# Table of densities of states near the Fermi level for crystals that contain germanium

For 10 crystals that contain germanium I ran LDA (VWN) calculations in FLEUR. The table shows the resulting densities of states near the Fermi level. For the structures I used PBE relaxations done in advance, with a different method from the one used here. I didn't compute the mean atomic mass. It is simply worked out from the formula.

```
crystal            mean atomic mass (u)  DOS within 0.2 eV of the Fermi level (states/eV per atom)
Pt2SiGe (Pmma)                    122.7                                                       0.18
GeTe2 (rutile)                    109.3                                                       0.94
SrZnPdGe2 (I-4m2)                  80.9                                                       0.35
TiPdGe (P-62m)                     75.6                                                       0.51
Ca2CdGe (Fmmm)                     66.3                                                       0.36
Nb2MoSi4Ge2 (Cm)                   59.9                                                       0.31
CoNiSiGe (Pm)                      54.6                                                       0.37
Ni2SiGe (P2_1/m)                   54.5                                                       0.29
TiSiGe (C2/c)                      49.5                                                       0.37
Ni4Si3Ge (Pm)                      49.0                                                       0.30
```

I get the highest density of states near the Fermi level for GeTe2, 0.94 states/eV per atom, and the lowest density of states near the Fermi level for Pt2SiGe, 0.18 states/eV per atom. I can't see any clear relation between the mean atomic mass and the density of states near the Fermi level in this table. I get a mean density of states near the Fermi level of 0.30 states/eV per atom for the 6 crystals that contain silicon and 0.54 states/eV per atom for all others.